### Point defects in crystals that contain indium: change in volume per atom and distance to the site's neighbours

The table below lists the change in volume per atom and distance to the site's neighbours of 9 point defects in crystals that contain indium, which we calculate with MACE-MPA-0+D3(BJ) in MACE.

<table>
<tr><th>crystal</th><th>crystal structure</th><th>defect</th><th>change in volume (%)</th><th>mean distance to neighbours (Å)</th></tr>
<tr><td>Al2In3As4N</td><td>R3m</td><td>Ga-doped, cell of 30 atoms</td><td>0.12</td><td>2.4672</td></tr>
<tr><td>InAgO2</td><td>R-3m</td><td>Ga-doped, cell of 28 atoms</td><td>-3.12</td><td>2.0327</td></tr>
<tr><td>GaInSe2</td><td>P-3m1</td><td>Ge-doped, −1.2% biaxial strain in the (0001) plane, cell of 32 atoms</td><td>-0.10</td><td>2.5392</td></tr>
<tr><td>YInO3</td><td>R32</td><td>N-doped, cell of 30 atoms</td><td>0.84</td><td>2.2336</td></tr>
<tr><td>AlGaIn2O6</td><td>P-6m2</td><td>Pb-doped, cell of 40 atoms</td><td>3.82</td><td>2.1479</td></tr>
<tr><td>InS</td><td>R3m</td><td>As-doped, cell of 28 atoms</td><td>0.78</td><td>2.6000</td></tr>
<tr><td>Ga4In2AsP5</td><td>Cm</td><td>Hg-doped, cell of 24 atoms</td><td>-0.10</td><td>2.5208</td></tr>
<tr><td>ScAl2InN4</td><td>I-4</td><td>Sn-doped, −1% biaxial strain in the (001) plane, cell of 32 atoms</td><td>0.00</td><td>2.1077</td></tr>
<tr><td>AlGaIn2Te4</td><td>P3m1</td><td>Ge-doped, cell of 32 atoms</td><td>0.07</td><td>2.7350</td></tr>
</table>

We find no clear link between change in volume per atom and distance to the site's neighbours in these data. Averaging the distance to the site's neighbours gives 2.1381 Å over the 3 crystals that contain oxygen and 2.4950 Å over the others.